Below are 10 crystals of three elements. For each one, the table shows the formation energy and minimum optical phonon frequency that come out of our rev-vdW-DF2 calculations in VASP.

```
crystal,structure,formation energy (eV/atom),min. optical phonon at Γ (cm⁻¹)
MgSnO2,P4mm,-1.9678,195.75
ZrPbBr6,P312,-1.4816,10.95
LiAsO2,P4mm,-1.4502,-131.16
Hf2Se3S,P3m1,-1.4419,22.38
Cr2Br3Cl3,R3,-1.1465,83.50
AlBN2,Pmmn,-0.9861,-330.75
MgSnSe2,P4mm,-0.5980,26.57
In2Pb2Se5,P-3m1,-0.5020,27.29
Ga2TeSe,P-6m2,-0.4179,20.08
FeCoTe2,P-4m2,-0.0464,90.48
```

We find no clear link between minimum optical phonon frequency and formation energy across this table. FeCoTe2 has the highest formation energy in the table, -0.0464 eV/atom, and MgSnO2 has the lowest, -1.9678 eV/atom.

Here we follow the usual convention: the table gives imaginary phonon frequencies as negative values. Where one appears, the structure is not stable in this form.